## The mean nearest-neighbour distance and maximum atomic spin moment of crystals that contain manganese

The table below lists the mean nearest-neighbour distance and maximum atomic spin moment of 19 crystals that contain manganese, all of which were calculated with PBEsol in GPAW 26.7.0.

```
crystal            structure  mean nearest-neighbour distance (Å)  max. spin moment of an atom (μB)
NbMnGe                 P-62m                               2.4810                               0.8
LaMnO3      cubic perovskite                               2.0845                               3.0
MnGa2Si              Heusler                               2.7156                               3.2
ScMn2Sb2               P-3m1                               2.6542                               3.3
MnCoPd6               P4/mmm                               2.6937                               3.7
MnHgTe2                 Pmmm                               2.9290                               4.0
MnAl4NiRh2              Cmmm                               2.5138                               1.1
Mn3Ga                  Pm-3n                               2.3065                               0.3
Ti2MnO4               spinel                               2.0000                               4.0
MnFeW2Si4             Pmc2_1                               2.3942                               1.1
NbMnSi2               Pmn2_1                               2.4104                               1.2
MnO                     R-3m                               2.1942                               4.2
Mn2SeS                 P-6m2                               2.4770                               3.5
MnNi2Sb              Heusler                               2.5829                               3.4
MnFe4Co3              P4/mmm                               2.4238                               2.7
MnPt5                   Cmmm                               2.7143                               3.6
K2MnF6                 Fm-3m                               2.0555                               2.7
Mn2CoSi                F-43m                               2.4104                               2.4
Mn2Ga5                P4/mbm                               2.5909                               2.1
```

Of all the entries, MnO shows the largest maximum atomic spin moment, namely 4.2 μB, and Mn3Ga the smallest, namely 0.3 μB. Knowing the maximum atomic spin moment of a crystal in this table tells us little about its mean nearest-neighbour distance. The mean maximum atomic spin moment of the 3 crystals that contain oxygen is 3.7 μB. The crystals that remain have a mean maximum atomic spin moment of 2.4 μB.